**Table of elastic constant C44, transverse speed of sound, elastic constant C11 and elastic constant C12 for crystals that contain magnesium**

Here are 10 crystals that contain magnesium with their elastic constant C44, transverse speed of sound, elastic constant C11 and elastic constant C12, calculated with PET-OMAD-S using UPET.

| crystal | structure | C44 (GPa) | transverse speed of sound (km/s) | C11 (GPa) | C12 (GPa) |
|---|---|---|---|---|---|
| Mg3ScB8 | P6/mmm | 89 | 6.8 | 444.8 | 66.7 |
| MgB2 | P6/mmm | 68 | 6.7 | 442.8 | 77.5 |
| Mg2SiSnN4 | I-4 | 113 | 4.1 | 220.8 | 102.0 |
| Mg2Ge | antifluorite | 35 | 3.4 | 95.6 | 25.1 |
| MgZnSe2 | P4/mmm | 36 | 2.7 | 122.0 | 47.3 |
| Li2MgBi | P4/mmm | 26 | 2.4 | 75.2 | 17.2 |
| Mg3CdSeS3 | R3m | 13 | 2.2 | 79.2 | 43.7 |
| MgZn2Se3 | P3m1 | 18 | 2.2 | 90.6 | 40.4 |
| Mg2Zn2CdTe5 | I-4m2 | 20 | 1.8 | 64.8 | 20.7 |
| Mg2HgTe2Se | I-4m2 | 17 | 1.4 | 58.1 | 27.4 |

Of all the crystals here, Mg3ScB8 has the highest transverse speed of sound (6.8 km/s) and Mg2HgTe2Se the lowest (1.4 km/s). There is a tendency for a higher transverse speed of sound to come with a higher elastic constant C11. Li2MgBi doesn't follow this. Its transverse speed of sound is higher than that of MgZn2Se3 (2.4 km/s against 2.2 km/s), yet its elastic constant C11, 75.2 GPa, is lower than the 90.6 GPa of MgZn2Se3. On average, the transverse speed of sound is 2.1 km/s for the 4 crystals that contain selenium and 4.2 km/s for the others.